Calculated formation energy, minimum optical phonon frequency, bulk modulus and volume per atom of crystals of space group P3m1

The table lists the formation energy, minimum optical phonon frequency, bulk modulus and volume per atom of 11 crystals of space group P3m1, calculated with PBEsol in the unnamed code.

| crystal | formation energy (eV/atom) | min. optical phonon at Γ (cm⁻¹) | bulk modulus (GPa) | volume per atom (Å³) |
|---|---|---|---|---|
| HfMoCN | -0.702 | 142.94 | 298 | 10.951 |
| HfTa2CN2 | -1.155 | 99.97 | 321 | 10.970 |
| Ge7Pb | 0.124 | 28.81 | 58 | 24.837 |
| AlB2Sb2As | 0.166 | 67.97 | 89 | 19.560 |
| Al5GaAs3N3 | -0.516 | 42.81 | 103 | 15.874 |
| AlInCO | -0.425 | 123.21 | 116 | 14.139 |
| Al2GaB3N6 | -0.874 | 104.01 | 251 | 8.310 |
| In3NiCu | -0.100 | 93.19 | 97 | 17.949 |
| TiAl2Rh | -0.384 | 92.36 | 125 | 15.175 |
| Cd6TeSeS4 | -0.561 | 19.98 | 55 | 26.699 |
| Zn4Hg2Te3Se3 | -0.375 | 18.97 | 51 | 27.155 |

In most pairs of crystals, the one with the higher bulk modulus has the lower formation energy. The trend fails for AlB2Sb2As against Zn4Hg2Te3Se3. With the higher bulk modulus (89 GPa against 51 GPa), AlB2Sb2As has the higher formation energy (0.166 eV/atom against -0.375 eV/atom). Of all entries, AlB2Sb2As has the highest formation energy, at 0.166 eV/atom, while HfTa2CN2 has the lowest, at -1.155 eV/atom.